Calculations with PBE in VASP 6.6.1 give the surface energy, band gap and electron affinity of the 14 films with (10-10) faces listed below.

| crystal | crystal structure | film | surface energy (J/m²) | band gap (eV) | electron affinity (eV) |
|---|---|---|---|---|---|
| Cs2BrCl(10-10) | R-3m | 7.4 Å | 0.2 | 3.6 | 1.415 |
| Na2LiF3(10-10) | P-3m1 | 8.2 Å | 0.7 | 5.1 | 1.667 |
| BN(10-10) | wurtzite | 8.8 Å | 1.9 | 3.7 | 2.586 |
| Sc2AlN3(10-10) | P-3m1 | 13.4 Å | 2.9 | 0.9 | 3.035 |
| CuI(10-10) | wurtzite | 7.4 Å | 0.1 | 1.5 | 3.167 |
| Mg2Zn3SnSe3S3(10-10) | P31m | 18.1 Å | 0.2 | 1.3 | 3.499 |
| ScAl2Ga3N6(10-10) | P31m | 14.6 Å | 1.9 | 2.2 | 3.698 |
| Pb3Te2S(10-10) | P-3m1 | 15.6 Å | 0.3 | 0.6 | 3.982 |
| ZnS(10-10) | P6_3mc | 4.4 Å | 0.7 | 0.7 | 4.217 |
| CdSn2Te3(10-10) | P-3m1 | 11.6 Å | 0.3 | 0.3 | 4.343 |
| GaInS3(10-10) | R32 | 5.6 Å | 0.0 | 1.9 | 4.420 |
| AlInCu2O4(10-10) | P-3m1 | 5.4 Å | 0.5 | 0.6 | 4.423 |
| GaCuO2(10-10) | P6_3/mmc | 13.1 Å | 0.6 | 0.6 | 4.534 |
| KAlMo2O8(10-10) | P-3m1 | 4.9 Å | 1.9 | 0.5 | 5.855 |

Of all entries, KAlMo2O8(10-10) shows the largest electron affinity and Cs2BrCl(10-10) the smallest electron affinity. The band gap and the electron affinity tend to move in opposite directions: a larger band gap usually comes with a smaller electron affinity.

ScAl2Ga3N6(10-10) and Sc2AlN3(10-10) go against the tendency. With 2.2 eV against 0.9 eV, the band gap of ScAl2Ga3N6(10-10) is larger, while its electron affinity, 3.698 eV, is larger than that of Sc2AlN3(10-10), 3.035 eV. Among the 3 crystals that contain oxygen, the mean electron affinity is 4.937 eV. The other crystals give a mean of 3.275 eV.